Formation energy, density and mean nearest-neighbour distance of crystals of space group P3m1 from calculation

For 15 crystals of space group P3m1, we calculated the formation energy, density and mean nearest-neighbour distance with rev-vdW-DF2, using VASP 6.6.1. The results are given below. Mean atomic masses are obtained from the formula and are not results of the calculations.

| crystal | formation energy (eV/atom) | density (g/cm³) | mean nearest-neighbour distance (Å) | mean atomic mass (u) |
|---|---|---|---|---|
| Ta4Ge3Pb4C5 | 0.8166 | 9.585 | 2.328 | 114.41 |
| GaB5SbN5 | -0.1476 | 4.313 | 1.737 | 26.30 |
| TiSn2Se4S2 | -0.6422 | 5.171 | 2.632 | 73.92 |
| Nb4Te7S | -0.5131 | 7.111 | 2.684 | 108.07 |
| In5Cu2Ag5 | 0.1124 | 8.705 | 2.868 | 103.38 |
| Mo2Te3S | -0.4047 | 7.231 | 2.632 | 101.13 |
| Pt4Te5SeS2 | -0.0503 | 9.325 | 2.644 | 130.12 |
| Ga2PI | -0.2180 | 3.997 | 2.646 | 74.33 |
| CrPCl | -0.3950 | 3.464 | 2.354 | 39.47 |
| SiPb3C2 | 0.7911 | 8.997 | 2.264 | 112.28 |
| MoPbSe4 | -0.0978 | 7.298 | 2.748 | 103.17 |
| Zr2Te2SeS | -1.2143 | 5.641 | 2.720 | 91.45 |
| NiH2O2 | -0.6721 | 3.801 | 1.179 | 18.54 |
| HfZnPb2O5 | -1.8458 | 8.545 | 2.142 | 82.03 |
| As4IN | 0.2715 | 5.704 | 2.506 | 73.43 |

Where the density is higher, the mean atomic mass is usually higher too. Compared with Nb4Te7S, HfZnPb2O5 has a higher density (8.545 g/cm³ against 7.111 g/cm³) but a lower mean atomic mass (82.03 u against 108.07 u), contrary to the trend. Despite its heavier atoms, Nb4Te7S has the lower density. Its volume per atom is 25.2 Å³, compared with 15.9 Å³ for HfZnPb2O5.